# Crystals that contain tungsten and their calculated densities of states near the Fermi level

The table lists the densities of states near the Fermi level of 9 crystals that contain tungsten, calculated with revTPSS in VASP 6.6.1. Structural relaxation preceded the calculations and was carried out with PBE. The column for mean atomic mass is derived from the formula and does not depend on the calculations.

```
crystal    structure  mean atomic mass (u)  DOS within 0.2 eV of the Fermi level (states/eV per atom)
HfWS8           P422                 61.88                                                       0.29
WMoN2          P-3m1                 76.95                                                       0.45
HfWSe8          P422                 99.41                                                       0.28
TiNbW2Si4       Pmm2                 77.60                                                       0.46
HfWSi2        P4/mmm                104.62                                                       0.62
HfWTe8          P422                138.31                                                       0.30
WSiGe           I4mm                 94.85                                                       0.15
Co3AgW2         R-3m                108.72                                                       1.21
WMoSe6        P4/mmm                 94.20                                                       0.77
```

The density of states near the Fermi level ranges from 0.15 states/eV per atom for WSiGe to 1.21 states/eV per atom for Co3AgW2. No clear relation between mean atomic mass and density of states near the Fermi level is apparent in this table. Replacing one element by its heavier group homologue, as in HfWS8 0.29 states/eV per atom, HfWSe8 0.28 states/eV per atom, HfWTe8 0.30 states/eV per atom, changes the density of states near the Fermi level in no single direction. For WSiGe and WMoSe6, the mean atomic mass is almost the same (94.85 u versus 94.20 u), whereas the density of states near the Fermi level differs distinctly (0.15 states/eV per atom versus 0.77 states/eV per atom).